For 7 crystals of space group I-42m that contain selenium, the minimum direct gap and lattice parameter c given below were calculated with PBE in GPAW.

| crystal | minimum direct gap (eV) | c (Å) |
|---|---|---|
| Zn2InCuSe4 | 0.199 | 11.6278 |
| Zn2GaCuSe4 | 0.426 | 11.3550 |
| GaHgSe2 | 0.683 | 8.6642 |
| Rb3VSe4 | 1.336 | 13.5063 |
| Rb3SbSe4 | 1.487 | 13.4990 |
| Rb3NbSe4 | 2.044 | 13.7665 |
| Rb3TaSe4 | 2.331 | 13.7648 |

Crystals with a larger lattice parameter c tend to have a larger minimum direct gap as well. One departure from this trend concerns Zn2InCuSe4 and GaHgSe2. Although the lattice parameter c of Zn2InCuSe4 is larger (11.6278 Å versus 8.6642 Å), its minimum direct gap is smaller (0.199 eV versus 0.683 eV). Of the crystals listed, 4 contain rubidium. Their minimum direct gap averages 1.800 eV, that of the others 0.436 eV. In the series Rb3VSe4 1.336 eV, Rb3NbSe4 2.044 eV, Rb3TaSe4 2.331 eV, where a single element descends one group of the periodic table, the minimum direct gap grows at each step.